**Table of maximum zone-centre phonon frequency without LO shift, Poisson's ratio, Debye temperature and longitudinal speed of sound for crystals of space group P4/mmm that contain oxygen**

Calculated maximum zone-centre phonon frequency without LO shift, Poisson's ratio, Debye temperature and longitudinal speed of sound are given below for 19 crystals of space group P4/mmm that contain oxygen. All values were obtained with PBEsol using the unnamed plane-wave code.

\begin{tabular}{lrrrr}
\hline
crystal & max. phonon at Γ, no LO shift (cm⁻¹) & Poisson's ratio & elastic Debye temperature (K) & longitudinal speed of sound (km/s) \\
\hline
ZnCdSn2O4 & 274 & 0.37 & 307.88 & 4.877 \\
SiGePb6O2 & 365 & 0.34 & 177.00 & 3.116 \\
Zr2Hf2O & 466 & 0.28 & 339.48 & 4.824 \\
Li6BrClO2 & 562 & 0.20 & 558.94 & 6.338 \\
Ba2NbFeO6 & 601 & 0.24 & 513.27 & 6.230 \\
Ca2Ni2O5 & 601 & 0.37 & 468.96 & 6.750 \\
Ca2Ti2O5 & 636 & 0.30 & 619.01 & 7.901 \\
Ba2TiRuO6 & 659 & 0.26 & 551.60 & 6.814 \\
Ba2InSbO6 & 678 & 0.25 & 456.15 & 5.831 \\
BaNaTi2O6 & 713 & 0.25 & 651.80 & 7.870 \\
BaSn2PbO6 & 716 & 0.26 & 458.78 & 5.824 \\
Ba4Zr3SnO12 & 719 & 0.25 & 524.47 & 6.675 \\
SrTi2PbO6 & 723 & 0.26 & 577.99 & 6.997 \\
BaNaZr2O6 & 745 & 0.30 & 506.86 & 6.947 \\
Ba2TaInO6 & 751 & 0.26 & 454.52 & 5.850 \\
LaYGa2O6 & 765 & 0.27 & 585.12 & 7.042 \\
RbKNb2O6 & 823 & 0.24 & 676.54 & 8.172 \\
ZrAl2PbO6 & 825 & 0.24 & 640.54 & 7.182 \\
Na2TaNbO6 & 880 & 0.26 & 641.01 & 7.886 \\
\hline
\end{tabular}

Of the crystals listed, Na2TaNbO6 has the highest maximum zone-centre phonon frequency without LO shift (880 cm⁻¹) and ZnCdSn2O4 the lowest (274 cm⁻¹). The maximum zone-centre phonon frequency without LO shift and the longitudinal speed of sound tend to go up and down together across the table. Ca2Ti2O5 and Ba2TaInO6 run against this trend. The longitudinal speed of sound of Ca2Ti2O5 is higher (7.901 km/s versus 5.850 km/s), while its maximum zone-centre phonon frequency without LO shift is lower (636 cm⁻¹ versus 751 cm⁻¹).